## Surface energy and work function of films that contain silicon

Each row gives one of 12 films that contain silicon. The columns hold the surface energy and work function, as calculated with PBEsol in VASP.

| crystal | crystal structure | film | surface energy (J/m²) | work function (eV) |
|---|---|---|---|---|
| Si3GeC2(010) | Cc | 15.2 Å | 1.5 | 4.89 |
| ZrSiGe(110) | F222 | 4.4 Å | 1.6 | 3.85 |
| CoNiPt2Si2(11-20) | R3m | 3.8 Å | 2.1 | 4.78 |
| Ba3Al2Si2(100) | Immm | 10.6 Å | 0.9 | 2.99 |
| Ti2WSi6(001) | C222 | 6.5 Å | 2.2 | 3.80 |
| NbWSi4(100) | Cmmm | 4.6 Å | 2.3 | 4.33 |
| CaSi2(10-11) | R-3m | 12.9 Å | 1.0 | 3.93 |
| Si3C(11-20) | R3m | 4.9 Å | 1.2 | 5.10 |
| ZrSiC2(11-20) | P6_3mc | 4.9 Å | 1.6 | 3.56 |
| NbInSi2(11-20) | R3m | 5.2 Å | 1.1 | 4.19 |
| LaNi2Si(11-20) | R-3m | 6.0 Å | 1.6 | 3.71 |
| TiTaSi2(100) | Immm | 7.1 Å | 2.2 | 4.09 |

The surface energy is highest for NbWSi4(100), with 2.3 J/m². It is lowest for Ba3Al2Si2(100), with 0.9 J/m². No clear link between work function and surface energy appears here.